### Calculated formation energies for crystals of three elements

This report covers 10 crystals of three elements. Their formation energies were obtained from PBEsol calculations carried out with Quantum ESPRESSO 7.5. We list the mean atomic mass as well, but it is fixed by the formula and not computed in these runs.

```
crystal           mean atomic mass (u)  formation energy (eV/atom)
YPd2Pb (Heusler)                 127.2                       -0.72
TiNbS4 (P2_1/c)                   44.8                       -1.12
Pb3Se2S (P-3m1)                  135.3                       -0.55
Cs2LiTe3 (Cmcm)                  109.3                       -0.76
Li7TaO6 (R3)                      23.3                       -2.25
Zr3Ti2N5 (Immm)                   43.9                       -1.92
CoAuC4 (R-3m)                     50.7                        2.09
TaNbW2 (Cmm2)                    160.4                       -0.04
YIr3B2 (P6/mmm)                  114.5                       -0.70
Fe3Co2O5 (R-3m)                   36.5                       -0.77
```

There is a tendency in the table: a higher mean atomic mass mostly comes with a higher formation energy. Compare YPd2Pb with CoAuC4. Although YPd2Pb has a higher mean atomic mass (127.2 u versus 50.7 u), its formation energy is lower (-0.72 eV/atom versus 2.09 eV/atom). The formation energy spans the range from -2.25 eV/atom for Li7TaO6 to 2.09 eV/atom for CoAuC4.